**Band gap and minimum optical phonon frequency for crystals of space group C2/m that contain nitrogen**

The table lists 15 crystals of space group C2/m that contain nitrogen. For each, it gives the band gap and minimum optical phonon frequency. The values were calculated with PBE in the unnamed plane-wave code.

```
crystal    band gap (eV)  min. optical phonon at Γ (cm⁻¹)
Sc4AlN5              0.3                            190.0
ZrTi5N6              0.0                            163.9
Sc3In2N5             1.6                            140.0
AlGa6N7              0.8                            136.8
Ti5Nb2N7             0.0                            127.8
Ti5SnN6              0.0                            126.5
Sc4AlGaN6            0.6                            121.0
Y2Sc2InN5            0.8                            112.0
Sc3Ga2N5             1.2                             38.2
Sc6AlN7              0.2                            -62.8
Y2Sc3GaN6            0.5                            -64.3
Sc2AlN3              0.5                            -72.9
Y2Sc3AlN6            0.2                           -101.4
Hf2Mo5N7             0.0                           -101.5
TiNb2N3              0.0                           -103.3
```

The minimum optical phonon frequency was highest for Sc4AlN5 (190.0 cm⁻¹) and lowest for TiNb2N3 (-103.3 cm⁻¹). We looked for a link between band gap and minimum optical phonon frequency. The table showed none that was clear. A negative phonon frequency in the table was not a real negative value. It stood for an imaginary frequency. Imaginary frequencies indicated that the structure was unstable in this form.